## Table of distance to the site's neighbours and change in volume per atom for point defects in crystals that contain oxygen

The table lists the distance to the site's neighbours and change in volume per atom of 16 point defects in crystals that contain oxygen, calculated with r2SCAN in VASP.

<table>
<tr><th>crystal</th><th>crystal structure</th><th>defect</th><th>mean distance to neighbours (Å)</th><th>change in volume (%)</th></tr>
<tr><td>PbO2</td><td>P4_2/mnm</td><td>Sn-doped, cell of 24 atoms</td><td>2.09</td><td>-1.96</td></tr>
<tr><td>ZrTiNO</td><td>R3m</td><td>14.3% Nb</td><td>2.29</td><td>0.74</td></tr>
<tr><td>Ga4GeO8</td><td>C2/m</td><td>25% Pb</td><td>2.31</td><td>11.76</td></tr>
<tr><td>NbAlO4</td><td>C2/m</td><td>Ta-doped, cell of 36 atoms</td><td>2.01</td><td>0.05</td></tr>
<tr><td>LiNbO3</td><td>R3c</td><td>12.5% Ru</td><td>2.10</td><td>0.01</td></tr>
<tr><td>SiGe3O8</td><td>P2</td><td>Bi-doped, cell of 24 atoms</td><td>2.15</td><td>7.73</td></tr>
<tr><td>Sr2NiMoO6</td><td>I4/m</td><td>16.7% N</td><td>1.84</td><td>-2.41</td></tr>
<tr><td>CaWO4</td><td>I4_1/a</td><td>Mo-doped, cell of 24 atoms</td><td>1.78</td><td>-0.14</td></tr>
<tr><td>K3TaO8</td><td>I-42m</td><td>Cs-doped, cell of 24 atoms</td><td>2.89</td><td>4.68</td></tr>
<tr><td>ZrSiO4</td><td>I4_1/amd</td><td>Lu-doped, cell of 48 atoms</td><td>2.29</td><td>1.08</td></tr>
<tr><td>CaZn3O4</td><td>R3m</td><td>25% F</td><td>2.17</td><td>7.33</td></tr>
<tr><td>TiNbO4</td><td>Imm2</td><td>6.25% N</td><td>1.96</td><td>-0.48</td></tr>
<tr><td>Hf2N2O</td><td>C2/m</td><td>16.7% C</td><td>2.15</td><td>0.84</td></tr>
<tr><td>LaAlO3</td><td>R-3c</td><td>12.5% Sr</td><td>2.71</td><td>-0.14</td></tr>
<tr><td>MgZn4O5</td><td>Cm</td><td>6.67% N</td><td>1.95</td><td>0.00</td></tr>
<tr><td>BaZrO3</td><td>cubic perovskite</td><td>16.7% As</td><td>2.67</td><td>14.06</td></tr>
</table>

Crystals with a larger change in volume per atom mostly had a larger distance to the site's neighbours as well. A counterexample was Bi-doped SiGe3O8 compared with LaAlO3 with 12.5% Sr. Its change in volume per atom of 7.73 % exceeded the -0.14 % of LaAlO3 with 12.5% Sr, but its distance to the site's neighbours of 2.15 Å was smaller than the 2.71 Å of LaAlO3 with 12.5% Sr. The smallest change in volume per atom in the table belonged to Sr2NiMoO6 with 16.7% N (-2.41 %), the largest to BaZrO3 with 16.7% As (14.06 %).